For 12 crystals of space group R-3m, the table gives the band gap on the k-point mesh and maximum atomic spin moment as calculated with PBE+U in VASP. Zero stands for any gap under 0.1 eV. Whether each of these crystals can be made is not shown by calculations of this kind, and a few of them exist only on paper.

| crystal | gap on the k-point mesh (eV) | max. spin moment of an atom (μB) |
|---|---|---|
| Cs4MnFe3F12 | 3.53 | 4.7 |
| Eu2MgB2O6 | 2.29 | 6.7 |
| Rb2Fe3SnF12 | 1.88 | 3.8 |
| MnCo3Ag3O8 | 1.42 | 3.2 |
| K2VB2O6 | 1.38 | 1.1 |
| Mn3Pb2O8 | 1.03 | 3.2 |
| Rb2Mn3AgF12 | 0.48 | 3.9 |
| Gd2Ga2Co15 | 0.00 | 7.0 |
| Gd2Co15Ni2 | 0.00 | 7.0 |
| GdCu5Ag | 0.00 | 6.9 |
| Li5VNi4O10 | 0.00 | 1.7 |
| NiAg5F8 | 0.00 | 1.8 |

The maximum atomic spin moment and the band gap on the k-point mesh show no clear relation in this table. A mean band gap on the k-point mesh of 0.00 eV is found for the 3 crystals that contain gadolinium, and one of 1.33 eV for the others.